### Density of states near the Fermi level and Fermi velocity of crystals of space group R-3m that contain copper

For 7 crystals of space group R-3m that contain copper, the table gives the density of states near the Fermi level and Fermi velocity as calculated with PBEsol. The calculations were run in GPAW. These values were computed on structures that had already been relaxed with PBE. The mean atomic mass needs no calculation of this kind, since it follows from the formula of each crystal.

\begin{tabular}{lrrr}
\hline
crystal & DOS within 0.2 eV of the Fermi level (states/eV per atom) & mean Fermi velocity (×10⁵ m/s) & mean atomic mass (u) \\
\hline
CuRh & 1.40 & 3.3 & 83 \\
AlCu & 0.33 & 9.4 & 45 \\
AlCuTe2 & 0.47 & 5.6 & 86 \\
TiCu & 1.23 & 3.2 & 56 \\
CuPt & 0.44 & 7.2 & 129 \\
Cu2SO & 0.52 & 4.8 & 44 \\
NbCu & 0.90 & 5.2 & 78 \\
\hline
\end{tabular}

As a rule, a higher density of states near the Fermi level goes with a lower Fermi velocity in this table, with some exceptions. Compare CuRh and TiCu: the density of states near the Fermi level is higher for CuRh (1.40 states/eV per atom, against 1.23 states/eV per atom), but the Fermi velocity is higher (3.3 ×10⁵ m/s, against 3.2 ×10⁵ m/s). CuRh has the highest density of states near the Fermi level in the table, 1.40 states/eV per atom, and AlCu the lowest, 0.33 states/eV per atom.